For 10 crystals of space group Pnma, the formation energy and mean nearest-neighbour distance were calculated with PBEsol using CP2K, and the results are collected in the table below. The mean atomic mass is derived from the formula alone and is included for reference.

\begin{tabular}{lrrr}
\hline
crystal & mean atomic mass (u) & formation energy (eV/atom) & mean nearest-neighbour distance (Å) \\
\hline
CaZrTe3 & 102.82 & -1.193 & 2.932 \\
CaHfTe3 & 120.27 & -1.159 & 2.913 \\
Cs2O & 93.94 & -0.957 & 2.738 \\
PdSn & 112.56 & -0.481 & 2.696 \\
PdSi & 67.25 & -0.602 & 2.437 \\
PtSi & 111.58 & -0.715 & 2.430 \\
NiGe & 65.66 & -0.322 & 2.341 \\
NiSi & 43.39 & -0.569 & 2.268 \\
SrSnO3 & 50.87 & -2.219 & 2.176 \\
SrNbO3 & 45.70 & -2.934 & 2.157 \\
\hline
\end{tabular}

At -0.322 eV/atom, the formation energy of NiGe is the highest in the set. At the other end, SrNbO3 has a formation energy of -2.934 eV/atom. No clear trend links the formation energy to the mean atomic mass across this set.

For the 3 entries that contain oxygen, the mean formation energy comes to -2.037 eV/atom. For all other entries it is -0.720 eV/atom. A steady fall in the formation energy is seen when a single element is taken down its group: NiSi -0.569 eV/atom, PdSi -0.602 eV/atom, PtSi -0.715 eV/atom.